**Table of mean nearest-neighbour distance, band gap and formation energy for crystals that contain fluorine**

Calculated mean nearest-neighbour distance, band gap and formation energy (method PBEsol+D3, code SIESTA) are tabulated for 10 crystals that contain fluorine. No calculation is involved in the mean atomic mass. It is fixed by the formula.

```
crystal           structure  mean atomic mass (u)  mean nearest-neighbour distance (Å)  band gap (eV)  formation energy (eV/atom)
Li4NF                I4_1/a                 10.13                               1.9127           2.21                      -1.415
KCdF3      cubic perovskite                 41.70                               2.3668           3.04                      -2.677
Rb2NaAlF6             Fm-3m                 33.49                               2.0981           7.11                      -3.371
KHgF3      cubic perovskite                 59.34                               2.4219           0.74                      -2.287
Rb4ClF3               Pm-3m                 54.29                               2.9607           5.17                      -2.671
Rb2KAlF6              Fm-3m                 35.10                               2.1402           6.74                      -3.362
CaF2                   Pnma                 26.02                               2.2923           7.85                      -4.274
CaF2               fluorite                 26.02                               2.3450           7.25                      -4.302
Rb4Cl3F               Pm-3m                 58.40                               3.1861           4.59                      -2.381
MgF2                 rutile                 20.77                               1.9911           6.71                      -3.633
```

Li4NF marks the upper end of the formation energy range with -1.415 eV/atom, and CaF2 (fluorite) the lower end with -4.302 eV/atom. A higher formation energy mostly goes with a smaller band gap. The trend does not hold for Li4NF compared with KHgF3. With a formation energy of -1.415 eV/atom against -2.287 eV/atom, Li4NF still has the larger band gap, 2.21 eV against 0.74 eV. Measured band gaps are usually larger than those from PBEsol+D3.